Calculations with PBE in GPAW 26.7.0 have given us the work function, surface energy and mean nearest-neighbour distance of 14 films with (11-20) faces, which are set out in the table below.

\begin{tabular}{lrrrrr}
\hline
crystal & crystal structure & film & work function (eV) & surface energy (J/m²) & mean nearest-neighbour distance (Å) \\
\hline
GaAs(11-20) & NiAs type & 7.5 Å & 5.3 & 0.20 & 2.657 \\
InTl(11-20) & R-3m & 7.0 Å & 3.7 & 0.29 & 3.236 \\
In2SbP(11-20) & R-3m & 4.0 Å & 4.7 & 0.35 & 2.635 \\
MnTe(11-20) & NiAs type & 8.4 Å & 4.6 & 0.43 & 2.759 \\
SrGe2(11-20) & CdI2 type & 6.3 Å & 3.6 & 0.60 & 2.848 \\
Mn2BiSb(11-20) & P-6m2 & 4.2 Å & 4.3 & 0.61 & 2.674 \\
Si2GeC(11-20) & R3m & 5.2 Å & 4.8 & 0.63 & 2.007 \\
Li3GaIn(11-20) & R3m & 6.9 Å & 3.9 & 0.68 & 2.754 \\
TaPbSe2(11-20) & P-6m2 & 7.0 Å & 4.3 & 0.78 & 2.663 \\
SnGeSiC(11-20) & R3m & 5.7 Å & 4.8 & 1.07 & 2.067 \\
LiHfGa(11-20) & P-6m2 & 6.6 Å & 4.0 & 1.38 & 2.632 \\
Ti4PdSi(11-20) & P-6m2 & 4.5 Å & 4.0 & 1.79 & 2.610 \\
ZrBeSi(11-20) & P6\_3/mmc & 5.6 Å & 4.3 & 2.29 & 2.368 \\
SiC(11-20) & R-3m & 10.8 Å & 4.8 & 2.39 & 1.709 \\
\hline
\end{tabular}

There is a general tendency for the mean nearest-neighbour distance to be smaller where the surface energy is higher, even if not every crystal follows it. Against this trend, SrGe2(11-20) combines a higher surface energy than GaAs(11-20) (0.60 J/m² versus 0.20 J/m²) with a mean nearest-neighbour distance that is larger (2.848 Å versus 2.657 Å). The surface energy ranges from 0.20 J/m² for GaAs(11-20) up to 2.39 J/m² for SiC(11-20). Taking the mean surface energy separately, we obtain 1.63 J/m² for the 5 crystals that contain silicon and 0.59 J/m² for all others.